Below are the distance to the site's neighbours and substitution energy of 8 tellurium-doped crystals. They come from HSE06 calculations in VASP.

```
crystal     crystal structure                      defect  mean distance to neighbours (Å)  substitution energy (eV)
Mo3Se4                    R-3  Te-doped, cell of 28 atoms                            2.718                       0.5
ScZrAgSe4                Imma  Te-doped, cell of 56 atoms                            2.840                       0.9
Mg2Si2AsP3                 C2  Te-doped, cell of 64 atoms                            2.706                       1.2
Zn2Si2As3P                 C2  Te-doped, cell of 32 atoms                            2.632                       1.8
SnO2                     Pa-3  Te-doped, cell of 24 atoms                            2.155                       3.2
WO3                    P4/ncc  Te-doped, cell of 32 atoms                            1.881                       5.8
SiC                      P3m1  Te-doped, cell of 40 atoms                            2.112                       7.8
CaF2                 fluorite  Te-doped, cell of 24 atoms                            2.540                      10.0
```

Crystals with a larger distance to the site's neighbours tend to have a lower substitution energy. Te-doped CaF2 and Te-doped WO3 go against this trend. The distance to the site's neighbours of Te-doped CaF2 is larger (2.540 Å against 1.881 Å). Yet its substitution energy is higher: 10.0 eV against 5.8 eV. All defects are neutral. Their energies refer to atoms exchanged with the pure elements.